## Volume per atom, density and formation energy, computed for crystals of space group Cm that contain sulfur

We calculated volume per atom, density and formation energy for 10 crystals of space group Cm that contain sulfur with MACE-MPA-0, using MACE 0.3.16, and put the results in the table below. The mean atomic mass is fixed by the formula alone and isn't an output of the calculations.

```
crystal        volume per atom (Å³)  mean atomic mass (u)  density (g/cm³)  formation energy (eV/atom)
GeSb2Te2S2                    31.10                  90.8              4.8                     −0.0946
NbSn3Se2S6                    24.53                  66.6              4.5                     −0.5047
MgCd4Te4S                     33.95                 101.6              5.0                     −0.5876
Cd2SeS                        28.21                  84.0              4.9                     −0.6403
Mg5HgTe5S                     32.98                  82.7              4.2                     −0.8435
MgZn5S6                       20.74                  45.3              3.6                     −0.9093
Li3AlGa2Se3S3                 17.86                  43.4              4.0                     −0.9141
Mg5PbSe4S2                    27.80                  59.1              3.5                     −1.1302
MgZrS3                        22.46                  42.3              3.1                     −1.3876
Lu2AlGaS5O                    19.91                  62.3              5.2                     −1.5975
```

The range of density runs from 3.1 g/cm³ for MgZrS3 up to 5.2 g/cm³ for Lu2AlGaS5O. Roughly speaking, crystals with a higher density tend to have a higher mean atomic mass too. One exception is Lu2AlGaS5O against GeSb2Te2S2: Lu2AlGaS5O has the higher density (5.2 g/cm³ versus 4.8 g/cm³), but its mean atomic mass is lower, 62.3 u versus 90.8 u. Compare the volumes per atom: 31.10 Å³ for GeSb2Te2S2 and 19.91 Å³ for Lu2AlGaS5O. That difference is the whole reason GeSb2Te2S2 comes out less dense, even though its atoms weigh more. Averaged over the 5 crystals that contain magnesium, density comes to 3.9 g/cm³. For all the others it's 4.7 g/cm³.

One caveat: whether all of these crystals can be made is not something this kind of calculation shows, and some exist only on paper.